### Point defects in crystals that contain oxygen: calculated distance to the site's neighbours, change in volume per atom and substitution energy

For 10 point defects in crystals that contain oxygen, the distance to the site's neighbours, change in volume per atom and substitution energy were calculated in the unnamed code at the r2SCAN+rVV10 level and are listed below.

| crystal | crystal structure | defect | mean distance to neighbours (Å) | change in volume (%) | substitution energy (eV) |
|---|---|---|---|---|---|
| SrCuO2 | P4/mmm | F-doped, cell of 32 atoms | 2.070 | 0.8 | -1.657 |
| Li2GeO3 | Cmc2_1 | Al-doped, cell of 36 atoms | 1.754 | -0.2 | -0.893 |
| MgGeSn4O6 | Pmm2 | F-doped, cell of 24 atoms | 1.889 | 3.3 | -0.582 |
| LaAlO3 | R-3c | Ti-doped, cell of 40 atoms | 1.991 | 2.0 | 0.970 |
| LiLa2FeO6 | R-3 | Sc-doped, cell of 40 atoms | 2.466 | -0.2 | 1.647 |
| In2Si2O7 | C2/m | Ge-doped, cell of 33 atoms | 2.106 | -1.1 | 2.749 |
| GaAgO2 | Pna2_1 | Pb-doped, cell of 32 atoms | 2.160 | 2.8 | 3.479 |
| BaTiO3 | R3m | H-doped, cell of 35 atoms | 2.170 | -1.0 | 4.394 |
| Sc2O3 | C2/m | Sn-doped, cell of 30 atoms | 2.085 | 1.0 | 7.159 |
| BaZrO3 | I4/mcm | Bi-doped, cell of 40 atoms | 2.193 | 1.3 | 8.764 |

Of all entries, Bi-doped BaZrO3 has the highest substitution energy at 8.764 eV, while F-doped SrCuO2 has the lowest at -1.657 eV. Distance to the site's neighbours and substitution energy tend to rise together here, with some exceptions. Against the tendency, Sc-doped LiLa2FeO6 shows a larger distance to the site's neighbours than Sn-doped Sc2O3 (2.466 Å vs. 2.085 Å), while its substitution energy is lower (1.647 eV vs. 7.159 eV). Similar distance to the site's neighbours does not guarantee similar substitution energy: F-doped SrCuO2 (2.070 Å, -1.657 eV) and Sn-doped Sc2O3 (2.085 Å, 7.159 eV) are a case in point.

Defect energies here are for neutral defects, with atoms exchanged with the pure elements.